**Crystals of two elements: Poisson's ratio, transverse speed of sound and mean nearest-neighbour distance**

For 9 crystals of two elements I calculated the Poisson's ratio, transverse speed of sound and mean nearest-neighbour distance with r2SCAN, using the unnamed plane-wave code. The results are in the table below.

| crystal | Poisson's ratio | transverse speed of sound (km/s) | mean nearest-neighbour distance (Å) |
|---|---|---|---|
| TaAl3 (I4/mmm) | 0.18 | 4.083 | 2.7121 |
| Lu5Sn3 (P6_3/mcm) | 0.21 | 2.311 | 3.0273 |
| Mn2N (P-31m) | 0.26 | 4.155 | 1.9575 |
| ScCd (CsCl type) | 0.28 | 2.496 | 3.0501 |
| NbW3 (P4/mmm) | 0.31 | 2.773 | 2.7680 |
| MgAg (CsCl type) | 0.31 | 2.262 | 2.8620 |
| TaCo5 (C2/m) | 0.32 | 2.761 | 2.4479 |
| PdPb (NiAs type) | 0.38 | 1.410 | 2.8090 |
| Cu4W (I4/m) | 0.41 | 1.750 | 2.4957 |

I see a general tendency for a higher Poisson's ratio to go with a lower transverse speed of sound. One case against the trend: for NbW3 the Poisson's ratio is 0.31 and the transverse speed of sound is 2.773 km/s, for Lu5Sn3 the Poisson's ratio is 0.21 and the transverse speed of sound is 2.311 km/s. The higher Poisson's ratio here comes with the higher transverse speed of sound.